Calculated mean nearest-neighbour distance and band gap of films that contain indium

The mean nearest-neighbour distance and band gap of 11 films that contain indium are given in the table below. None of these values is measured: each was calculated with PBE in VASP.

| crystal | crystal structure | film | mean nearest-neighbour distance (Å) | band gap (eV) |
|---|---|---|---|---|
| Ga2InN3(010) | Cm | 5.0 Å | 1.94 | 0.63 |
| YSc2In2N5(010) | Imm2 | 4.7 Å | 2.23 | 1.31 |
| GdInN2(11-20) | R-3m | 5.2 Å | 2.25 | 0.00 |
| GaIn2AsP2(100) | Imm2 | 6.2 Å | 2.46 | 0.64 |
| Ga3In2As5(11-20) | R3m | 6.3 Å | 2.52 | 0.46 |
| In2Fe3Rh5(110) | – | 11 Å, In at the surface | 2.57 | 0.00 |
| In2Cu3Au3Sb4(10-10) | – | 11 Å, In at the surface | 2.70 | 0.00 |
| Al2InAg2(001) | – | 10 Å, In at the surface | 2.78 | 0.00 |
| SrIn2Pt(001) | Cmcm | 8.0 Å | 2.86 | 0.00 |
| ZnIn2(101) | I4/mcm | 6.5 Å | 2.87 | 0.00 |
| InPb(11-20) | R-3m | 7.0 Å | 3.28 | 0.00 |

On the whole, crystals with a larger mean nearest-neighbour distance have a smaller band gap, although the pattern is not perfect. Ga3In2As5(11-20) and GdInN2(11-20) are a case where the tendency fails, since Ga3In2As5(11-20) has the larger mean nearest-neighbour distance (2.52 Å compared with 2.25 Å) but a band gap that is larger (0.46 eV compared with 0.00 eV). YSc2In2N5(010) and GdInN2(11-20) have almost the same mean nearest-neighbour distance (2.23 Å and 2.25 Å), but their band gap differs clearly, at 1.31 eV and 0.00 eV. Looking at the mean nearest-neighbour distance, the two ends of the range are InPb(11-20) at 3.28 Å and Ga2InN3(010) at 1.94 Å.